Entries: 9 crystals that contain magnesium. Columns: maximum zone-centre phonon frequency without LO shift and longitudinal speed of sound, as calculated with PET-OMat-S in UPET. Mean atomic mass comes from the formula alone, not from the calculations.

| crystal | structure | max. phonon at Γ, no LO shift (cm⁻¹) | mean atomic mass (u) | longitudinal speed of sound (km/s) |
|---|---|---|---|---|
| MgSnS2 | P4/mmm | 164.19 | 51.78 | 5.222 |
| SrEuMg4Sb4 | P2/m | 252.40 | 82.38 | 3.967 |
| MgZnTeSe | R3m | 257.31 | 74.06 | 3.938 |
| MgNi2Sb | Heusler | 269.58 | 65.86 | 4.628 |
| MgGa2Se4 | I-42m | 272.99 | 68.52 | 3.738 |
| Mg4TeSe2S | Pm | 312.13 | 51.85 | 4.527 |
| MgCd5SeS5 | P31m | 312.71 | 68.80 | 4.146 |
| MgZnFeNi | Pmm2 | 329.64 | 51.06 | 4.781 |
| CsMg4P3 | P4/mmm | 350.97 | 40.38 | 4.569 |

MgSnS2 has the highest longitudinal speed of sound (5.222 km/s), MgGa2Se4 the lowest (3.738 km/s). The longitudinal speed of sound tends to fall as the mean atomic mass rises, with some exceptions. Not every pair follows this. For MgSnS2 the mean atomic mass is 51.78 u, for CsMg4P3 it is 40.38 u, yet the longitudinal speed of sound of MgSnS2, at 5.222 km/s, is higher than the 4.569 km/s of CsMg4P3. SrEuMg4Sb4 against MgGa2Se4 breaks the tendency too. The mean atomic mass of SrEuMg4Sb4 is higher (82.38 u vs. 68.52 u), but its longitudinal speed of sound, 3.967 km/s, is higher than the 3.738 km/s of MgGa2Se4. Crystals that contain selenium, 4 in all, show a mean longitudinal speed of sound of 4.087 km/s. For the others the mean is 4.633 km/s.